## Formation energy, density and mean nearest-neighbour distance of crystals of space group Pmm2

For 9 crystals of space group Pmm2, the table gives formation energy, density and mean nearest-neighbour distance. The values come from PBE+D3(BJ) calculations that I run in VASP. Unlike the other columns, the mean atomic mass follows directly from the formula.

| crystal | formation energy (eV/atom) | density (g/cm³) | mean nearest-neighbour distance (Å) | mean atomic mass (u) |
|---|---|---|---|---|
| ZrTaGe2O8 | -2.205 | 6.99 | 1.96 | 45 |
| MgPbI2O2 | -1.251 | 6.00 | 2.43 | 86 |
| Ti2WMoS8 | -1.057 | 4.94 | 2.40 | 53 |
| Ti2ReMoS8 | -1.036 | 5.01 | 2.39 | 53 |
| TiVW2S8 | -0.999 | 5.76 | 2.38 | 60 |
| TaReW2S8 | -0.878 | 7.91 | 2.41 | 83 |
| CdHg3I2Br6 | -0.698 | 5.69 | 2.69 | 121 |
| CdHg3I8 | -0.629 | 5.95 | 2.83 | 144 |
| ZnPbTeSe | -0.288 | 6.83 | 2.72 | 120 |

- Of all the crystals here, ZnPbTeSe comes out with the highest formation energy (-0.288 eV/atom), while ZrTaGe2O8 has the lowest (-2.205 eV/atom).
- On the whole, the formation energy rises with the mean atomic mass: where the mean atomic mass is higher, the formation energy tends to be higher too.
- MgPbI2O2 and Ti2ReMoS8 go against this: MgPbI2O2 has the higher mean atomic mass (86 u against 53 u), yet its formation energy is lower, -1.251 eV/atom against -1.036 eV/atom.